### Crystals that contain manganese: computed maximum atomic spin moment, degree of spin polarisation near the Fermi level and density of states near the Fermi level

The maximum atomic spin moment, degree of spin polarisation near the Fermi level and density of states near the Fermi level of 17 crystals that contain manganese, calculated at the revPBE level with GPAW 26.7.0, are listed in the table. All calculations were carried out on structures previously relaxed with PBEsol. The mean atomic mass column is determined by the formula of each crystal, not by the calculations.

\begin{tabular}{lrrrrr}
\hline
crystal & structure & mean atomic mass (u) & max. spin moment of an atom (μB) & degree of spin polarisation (\%) & DOS within 0.2 eV of the Fermi level (states/eV per atom) \\
\hline
MnPt & P4/mmm & 125.0 & 3.687 & 12 & 0.52 \\
VMnBi2Br2 & Pm & 113.9 & 3.804 & 17 & 0.60 \\
MnFeNi3Pt3 & Pmm2 & 109.0 & 3.466 & 25 & 0.67 \\
MnPd & P4/mmm & 80.7 & 3.807 & 38 & 0.41 \\
MnFeNi3Pd3 & Pmm2 & 75.8 & 3.547 & 39 & 0.69 \\
MnCo6Pt & P4/mmm & 75.5 & 2.331 & 25 & 1.48 \\
MnNi2Sn & Heusler & 72.8 & 3.407 & 27 & 0.64 \\
MnMo3P4 & P-6m2 & 58.3 & 0.723 & 4 & 0.49 \\
MnNi3 & Cu3Au type & 57.8 & 3.021 & 10 & 1.04 \\
MnFe3N & Pm-3m & 47.3 & 3.401 & 9 & 1.13 \\
BaSrMn2O5 & Pmmm & 46.1 & 3.193 & 36 & 0.13 \\
La2MnAlO6 & C2/m & 45.6 & 3.493 & 100 & 0.13 \\
MnZnO2 & P3m1 & 38.1 & 4.306 & 78 & 0.10 \\
NaMnP & P4/nmm & 36.3 & 1.407 & 34 & 0.50 \\
SrCaMn2O5 & Pmmm & 35.3 & 3.136 & 41 & 0.12 \\
MnCoB2 & Pmn2\_1 & 33.9 & 1.642 & 48 & 0.50 \\
MnCrO4 & Cmmm & 28.5 & 2.442 & 73 & 0.31 \\
\hline
\end{tabular}

A higher degree of spin polarisation near the Fermi level is generally accompanied by a lower density of states near the Fermi level, although the trend is not strict. This tendency is not followed by MnFeNi3Pd3 and MnMo3P4. Although the degree of spin polarisation near the Fermi level of MnFeNi3Pd3 is higher (39 % against 4 %), its density of states near the Fermi level of 0.69 states/eV per atom is higher than the 0.49 states/eV per atom of MnMo3P4. With 1.48 states/eV per atom, the density of states near the Fermi level of MnCo6Pt is the highest in the set. The lowest density of states near the Fermi level, 0.10 states/eV per atom, is calculated for MnZnO2. A mean density of states near the Fermi level of 0.16 states/eV per atom is found for the 5 crystals that contain oxygen, and of 0.72 states/eV per atom for the others.